Ionisation energy and electron affinity for a set of films with (0001) faces that contain nitrogen

Below are 6 films with (0001) faces that contain nitrogen with their ionisation energy and electron affinity. The values come from PBE calculations run in VASP. Relaxation of the structures was done earlier, using PBEsol.

```
crystal,crystal structure,film,ionisation energy (eV),electron affinity (eV)
Si15Sb2N18(0001),–,"7 Å, Sb at the surface",5.21,3.704
Si15As2N18(0001),–,"7 Å, As at the surface",5.32,4.148
Sn3N4(0001),P6_3/m,8.6 Å,5.72,5.635
Si15P2N18(0001),–,"7 Å, P at the surface",5.78,4.300
Si3N4(0001),P6_3/m,4.4 Å,5.82,4.557
Ge3N4(0001),P6_3/m,6.2 Å,6.22,4.981
```

Crystals with a larger electron affinity tend to have a higher ionisation energy as well. Compare Sn3N4(0001) with Si3N4(0001). With 5.635 eV against 4.557 eV, Sn3N4(0001) has the larger electron affinity. Its ionisation energy, however, is lower, at 5.72 eV against 5.82 eV. At one end of the ionisation energy column stands Ge3N4(0001) with 6.22 eV. At the other end stands Si15Sb2N18(0001) with 5.21 eV.